Using tblite and GFN1-xTB, we calculated the maximum shift of a host atom and maximum gap near the Fermi level for 9 point defects in crystals that contain silicon, and the table shows the results.

```
crystal,crystal structure,defect,max. shift of a host atom (Å),max. gap near the Fermi level (eV)
Si5GeN8,I-4,"O interstitial, cell of 29 atoms",0.600,3.42
Si4SnC5,P3m1,"Si-on-Sn antisite, cell of 40 atoms",0.245,1.81
Si4PbC5,R3m,"C vacancy (site 2 of 5), cell of 29 atoms",0.364,0.35
Si5Ge3,R3m,"Si-on-Ge antisite (site 3 of 3), cell of 32 atoms",0.054,0.32
TiSi5C6,P3m1,"Ti vacancy, cell of 47 atoms",1.231,0.31
SiC,Imm2,"Cu interstitial, cell of 31 atoms",1.228,0.30
SiGe,C2/m,"H interstitial, cell of 37 atoms",0.440,0.29
Si4Ge5Sn,Imm2,"Si vacancy (site 2 of 2), cell of 29 atoms",0.274,0.23
Si5Ge6Sn,Pmm2,"Si interstitial, cell of 25 atoms",0.152,0.21
```

In this table, maximum shift of a host atom and maximum gap near the Fermi level show no clear connection.